### Point defects in crystals that contain aluminium: change in volume per atom and distance to the site's neighbours

For 11 point defects in crystals that contain aluminium, we calculated the change in volume per atom and distance to the site's neighbours with CHGNet 0.3.0, using the chgnet package. The results are collected in the table below.

\begin{tabular}{lrrrr}
\hline
crystal & crystal structure & defect & change in volume (\%) & mean distance to neighbours (Å) \\
\hline
LaYAl2O6 & R32 & Si-doped, cell of 40 atoms & -0.141 & 1.834 \\
Al5GaN6 & Cm & 6.67\% Sn & 2.495 & 2.078 \\
Al7InN8 & P3m1 & 3.57\% Cd & 1.728 & 2.169 \\
Li3Al2GaO6 & C2/m & Pb-doped, cell of 36 atoms & 6.700 & 2.267 \\
AlP & wurtzite & 25\% S & -1.997 & 2.437 \\
Al2Ga2AsP3 & Cm & Si-doped, cell of 32 atoms & 0.194 & 2.443 \\
Al2Ga2As3P & Pm & 8.33\% Si & 0.023 & 2.444 \\
AlPt & P2\_13 & Co-doped, cell of 64 atoms & -0.529 & 2.560 \\
AlNi & R-3m & 6.25\% Co & -0.060 & 2.609 \\
Cr4AlCuSe8 & F-43m & 6.25\% I & 2.277 & 2.765 \\
AlIn3As4 & P-43m & Te-doped, cell of 32 atoms & 1.815 & 2.925 \\
\hline
\end{tabular}

At the top of the range in distance to the site's neighbours sits Te-doped AlIn3As4 with 2.925 Å, and at the bottom Si-doped LaYAl2O6 with 1.834 Å. Sorting by the change in volume per atom does not put the distance to the site's neighbours in any recognisable order here.